Values of gap between filled and empty levels and maximum shift of a host atom calculated for tellurium vacancies in crystals that contain tellurium

For 7 tellurium vacancies in crystals that contain tellurium, the gap between filled and empty levels and maximum shift of a host atom given below were calculated with PBEsol in GPAW.

| crystal | crystal structure | defect | gap between filled and empty levels (eV) | max. shift of a host atom (Å) |
|---|---|---|---|---|
| ZnTe | zinc blende | Te vacancy, cell of 31 atoms | 1.6 | 0.9 |
| Te | P3_221 | Te vacancy, cell of 26 atoms | 0.0 | 0.7 |
| YInTeSe | R3m | Te vacancy, cell of 27 atoms | 0.7 | 1.0 |
| Zn2TeSe | R3m | Te vacancy, cell of 27 atoms | 1.1 | 0.8 |
| K4SnTe4 | P-43m | Te vacancy, cell of 35 atoms | 0.5 | 0.3 |
| Ge3SnTe2Se2 | Pm | Te vacancy (site 2 of 2), cell of 31 atoms | 0.0 | 1.2 |
| Cd4TeSe3 | P-43m | Te vacancy, cell of 31 atoms | 1.1 | 0.8 |

No consistent trend links the gap between filled and empty levels to the maximum shift of a host atom here.